The table lists 18 films that contain sulfur with their ionisation energy and minimum direct gap. All values were calculated with PBE in Quantum ESPRESSO.

\begin{tabular}{lrrrr}
\hline
crystal & crystal structure & film & ionisation energy (eV) & minimum direct gap (eV) \\
\hline
CdSnS3(11-20) & R-3 & 13.2 Å & 6.42 & 0.90 \\
Mg2SeS(11-20) & R3m & 10.3 Å & 6.12 & 2.80 \\
SnS2(001) & Fd-3m & 5.3 Å & 5.94 & 1.23 \\
ZnCdSeS(11-20) & P3m1 & 6.1 Å & 5.93 & 1.97 \\
CdHgS2(100) & Pmn2\_1 & 6.3 Å & 5.92 & 1.64 \\
MgZn4Se4S(11-20) & R3m & 4.0 Å & 5.88 & 2.43 \\
Cd3Se2S(100) & I-4m2 & 4.3 Å & 5.78 & 1.89 \\
PtSiS(001) & P2\_13 & 5.8 Å & 5.55 & 1.16 \\
Zn4CdTe2S3(11-20) & R3m & 8.3 Å & 5.55 & 1.70 \\
PdPtS2(100) & P2/m & 9.2 Å & 5.42 & 0.42 \\
SbAsTe2S(010) & C2/m & 4.0 Å & 5.14 & 1.35 \\
Pb3TeSeS(11-20) & P3m1 & 8.9 Å & 4.78 & 1.30 \\
Ge4SnTe4S(11-20) & R3m & 8.4 Å & 4.77 & 0.95 \\
Rb2S3(100) & Cmc2\_1 & 3.8 Å & 4.48 & 1.62 \\
La4S5O(010) & Cm & 8.6 Å & 4.47 & 2.37 \\
SnPbSeS(11-20) & R3m & 6.4 Å & 4.38 & 0.87 \\
SnPb2S3(110) & I4/mmm & 11.9 Å & 4.35 & 1.16 \\
Cs2S3(100) & Cmc2\_1 & 7.8 Å & 4.14 & 1.70 \\
\hline
\end{tabular}

Of all entries, CdSnS3(11-20) has the highest ionisation energy (6.42 eV). At the other end stands Cs2S3(100), with 4.14 eV. In this table, the ionisation energy and the minimum direct gap show no clear relation.